The following table gives calculated values of ionisation energy, electron affinity and minimum direct gap for 6 sheets that contain oxygen. All calculations used HSEsol and were run in VASP. Before the calculations, each structure was relaxed using PBE+D3(BJ).

| crystal | form | ionisation energy (eV) | electron affinity (eV) | minimum direct gap (eV) |
|---|---|---|---|---|
| V2O5 | 2 layers | 9.89 | 7.10 | 3.1 |
| NiO2 | 2 layers | 9.60 | 7.06 | 2.8 |
| SnO2 | turned 180°, O over O | 9.60 | 5.73 | 4.4 |
| Bi2S2O | 2 layers | 5.39 | 4.52 | 0.9 |
| Sb2Te2O | 2 layers | 4.93 | 4.15 | 0.8 |
| Hg6Si2O7 | 2 layers | 6.55 | 3.92 | 2.7 |

The electron affinity ranges from 3.92 eV for Hg6Si2O7 to 7.10 eV for V2O5. In general, the higher the ionisation energy, the larger the electron affinity, although the trend is not strict. Compare Hg6Si2O7 and Bi2S2O: the ionisation energy is 6.55 eV for Hg6Si2O7 and 5.39 eV for Bi2S2O, so Hg6Si2O7 has the higher ionisation energy. Its electron affinity, however, is smaller: 3.92 eV against 4.52 eV.